**Comparing crystals of space group Amm2 that contain oxygen by formation energy and band gap**

Using SIESTA and LDA, we calculated the formation energy and band gap for 20 crystals of space group Amm2 that contain oxygen, and the table shows the results. Mean atomic masses need no calculations of this kind, since the formula fixes them.

| crystal | mean atomic mass (u) | formation energy (eV/atom) | band gap (eV) |
|---|---|---|---|
| BaCaZr2O6 | 46 | -3.732 | 3.259 |
| Zr3SiO8 | 36 | -3.617 | 3.312 |
| BaZr2PbO6 | 62 | -3.346 | 3.337 |
| TaNbO5 | 51 | -3.213 | 1.407 |
| Al4SiSnO10 | 26 | -3.008 | 3.636 |
| KNbO3 | 36 | -3.001 | 1.585 |
| Na3TaNb2O9 | 39 | -2.946 | 1.871 |
| PbZrO3 | 69 | -2.873 | 2.547 |
| LiNbO3 | 30 | -2.861 | 2.179 |
| NbWO5 | 51 | -2.838 | 0.000 |
| VWO5 | 45 | -2.664 | 0.000 |
| WMoO5 | 51 | -2.424 | 0.000 |
| CaSnO3 | 41 | -2.420 | 1.179 |
| SrCaRu2O6 | 43 | -2.290 | 0.000 |
| BaSrRu2O6 | 52 | -2.225 | 0.000 |
| KTiSn2O6 | 42 | -2.072 | 0.000 |
| MgZn3O4 | 36 | -2.036 | 1.524 |
| SrRu2PbO6 | 59 | -1.821 | 0.000 |
| IrWO5 | 65 | -1.775 | 0.000 |
| CdSn3O4 | 67 | -1.365 | 0.000 |

The formation energy barely differs between LiNbO3 (-2.861 eV/atom) and NbWO5 (-2.838 eV/atom), but the band gap clearly does, at 2.179 eV and 0.000 eV. Look down the table and a trend appears: crystals whose formation energy is higher usually have a band gap that is smaller. Not every crystal fits. MgZn3O4 has a formation energy of -2.036 eV/atom and NbWO5 one of -2.838 eV/atom, so the formation energy of MgZn3O4 is higher. Yet the band gap of MgZn3O4 is larger: 1.524 eV against 0.000 eV. The 4 crystals that contain zirconium have a mean band gap of 3.114 eV, compared with 0.836 eV for the rest. Keep in mind that LDA tends to give band gaps smaller than those found in measurements.